We look at 7 crystals that contain rhodium in this table. The columns hold the formation energy, volume per atom, maximum zone-centre phonon frequency without LO shift and minimum optical phonon frequency. Every value was calculated with SevenNet using SevenNet-l3i5.

```
crystal	structure	formation energy (eV/atom)	volume per atom (Å³)	max. phonon at Γ, no LO shift (cm⁻¹)	min. optical phonon at Γ (cm⁻¹)
Cs4PtRhF12	P-3m1	-2.2426	20.105	549.87	29.6
Al7Co4Rh	Pmmm	-0.4269	14.962	424.34	-38.9
ScRh3C	Pm-3m	-0.5371	13.842	339.31	100.5
Al2Cu2Rh	R3m	-0.2424	13.806	374.99	76.3
Co2Rh3Ru	C2/m	0.1382	13.182	237.69	-29.6
Al3Ni2Rh	P-3m1	-0.8141	12.657	316.06	106.2
Co5Rh	C2/m	0.0256	11.429	288.61	76.0
```

In this set, Co2Rh3Ru has the highest formation energy: 0.1382 eV/atom. Cs4PtRhF12 lies at the other end, with -2.2426 eV/atom. The formation energy and the maximum zone-centre phonon frequency without LO shift tend to move in opposite directions in this table. A crystal with a higher formation energy will most often have a lower maximum zone-centre phonon frequency without LO shift. A few may break the pattern. The trend does not hold for every pair. Compare Al7Co4Rh with Al3Ni2Rh. The formation energy of Al7Co4Rh is -0.4269 eV/atom, that of Al3Ni2Rh is -0.8141 eV/atom. But the maximum zone-centre phonon frequency without LO shift of Al7Co4Rh is higher, at 424.34 cm⁻¹ against 316.06 cm⁻¹. Compare two groups. Group one: the 3 crystals that contain cobalt, with a mean formation energy of -0.0877 eV/atom. Group two: the rest, with -0.9590 eV/atom. Read the minus signs in this table with care. Each negative phonon frequency marks an imaginary frequency. So the structure, in this form, is not stable.